Calculated density and mean nearest-neighbour distance of crystals of space group P4/nmm

The following table gathers 19 crystals of space group P4/nmm, together with their density and mean nearest-neighbour distance as calculated at the SevenNet-l3i5 level in SevenNet. The mean atomic mass is included for comparison. It follows from the formula rather than from any calculation.

```
crystal	density (g/cm³)	mean atomic mass (u)	mean nearest-neighbour distance (Å)
SrHF	3.625	36	2.52
NaAlGa	2.979	40	2.83
CaGaN	4.204	41	2.04
NaAgO	5.326	49	2.43
ZrNiP2	5.974	53	2.47
TiBrCl	3.896	54	2.80
SnClF	4.673	58	2.69
Mg2TeSe	4.448	64	2.72
In2PF	5.269	70	2.57
HgHF	9.936	74	2.23
TiPdGe	7.645	76	2.58
ScCoTe	6.418	77	2.68
SrSnP	4.516	79	2.68
BaZn2Ga2	5.970	82	2.81
AgPbOF	9.096	88	2.52
YAgSb2	7.370	110	3.02
TiTa	10.725	114	2.82
Gd2BiN	9.342	134	2.52
AuPd	15.050	152	2.82
```

The density ranges from 2.979 g/cm³ for NaAlGa up to 15.050 g/cm³ for AuPd. If you plot the density against the mean atomic mass, most points follow a rising trend, so a higher mean atomic mass usually means a higher density. Not every pair follows the trend. Compare SrSnP and ZrNiP2: the mean atomic mass is 79 u for SrSnP and 53 u for ZrNiP2, while the density is 4.516 g/cm³ and 5.974 g/cm³, so here the density is lower for the crystal whose mean atomic mass is higher. For SrSnP, the heavier atoms are outweighed by the room they take up, with a volume per atom of 29.09 Å³ against 14.72 Å³ for ZrNiP2. Dividing mass by volume per atom then gives SrSnP the lower density. If we split the table into the 3 crystals that contain gallium and the remaining ones, the mean density is 4.384 g/cm³ for the first group and 7.082 g/cm³ for the second.